Here we look at 9 crystals of space group Fd-3m. Their mean nearest-neighbour distance and effective electron mass were calculated with PBE in VASP and are given in the table.

| crystal | mean nearest-neighbour distance (Å) | electron mass (mₑ) |
|---|---|---|
| In2Ge2O7 | 1.9752 | 0.169 |
| Ge3N4 | 1.9446 | 0.179 |
| Sn2Bi2O7 | 2.1585 | 0.391 |
| Ta2Mn2O7 | 2.0467 | 0.409 |
| Lu2Hf2O7 | 2.1153 | 0.522 |
| Ca2Ta2O7 | 2.0693 | 0.719 |
| Sr2Ta2O7 | 2.0962 | 0.754 |
| Ba2Ta2O7 | 2.1285 | 0.802 |
| La2Hf2O7 | 2.1622 | 2.311 |

The effective electron mass spans from 0.169 mₑ for In2Ge2O7 to 2.311 mₑ for La2Hf2O7. As a rule of thumb for this table, the mean nearest-neighbour distance is larger in crystals whose effective electron mass is larger. The tendency does not hold everywhere. Compare Ca2Ta2O7 and Sn2Bi2O7: the effective electron mass is 0.719 mₑ for Ca2Ta2O7 and 0.391 mₑ for Sn2Bi2O7, while the mean nearest-neighbour distance is 2.0693 Å for Ca2Ta2O7 and 2.1585 Å for Sn2Bi2O7, so the mean nearest-neighbour distance of Ca2Ta2O7 is smaller. Replacing one element by heavier members of its group, Ca2Ta2O7 0.719 mₑ, Sr2Ta2O7 0.754 mₑ, Ba2Ta2O7 0.802 mₑ, raises the effective electron mass each time.